**Density, formation energy and mean nearest-neighbour distance of crystals that contain gallium**

For 9 crystals that contain gallium, the density, formation energy and mean nearest-neighbour distance given here were calculated with PBEsol, using VASP 6.6.1. The mean atomic mass is included for reference. It is derived from the composition, not calculated.

| crystal | structure | mean atomic mass (u) | density (g/cm³) | formation energy (eV/atom) | mean nearest-neighbour distance (Å) |
|---|---|---|---|---|---|
| Sc3GaO6 | R-3 | 30.06 | 4.300 | -3.13 | 2.026 |
| La2AlGaS6 | P4/mmm | 56.69 | 4.677 | -1.30 | 2.508 |
| Ti6Ga2B | P-62m | 48.61 | 5.418 | -0.47 | 2.509 |
| AlGa4BSb6 | Cm | 87.27 | 5.428 | 0.04 | 2.523 |
| GaInO2 | R-3m | 54.14 | 7.089 | -1.54 | 2.066 |
| ScHfGa4 | Pmma | 83.72 | 8.263 | -0.50 | 2.621 |
| MnCr3GaIn | P4mm | 65.91 | 8.476 | 0.08 | 2.461 |
| AlGaW6 | Pm-3 | 149.97 | 16.380 | -0.02 | 2.548 |
| GaPtRe2 | Pmmm | 159.31 | 18.115 | 0.14 | 2.507 |

A tendency can be seen for the mean atomic mass to be higher in those crystals whose formation energy is higher. Ti6Ga2B and La2AlGaS6 illustrate that the relation is not strict: Ti6Ga2B has the higher formation energy of the two (-0.47 eV/atom against -1.30 eV/atom), yet the lower mean atomic mass (48.61 u against 56.69 u). Among the crystals listed, GaPtRe2 has the highest formation energy, at 0.14 eV/atom, and Sc3GaO6 the lowest, at -3.13 eV/atom.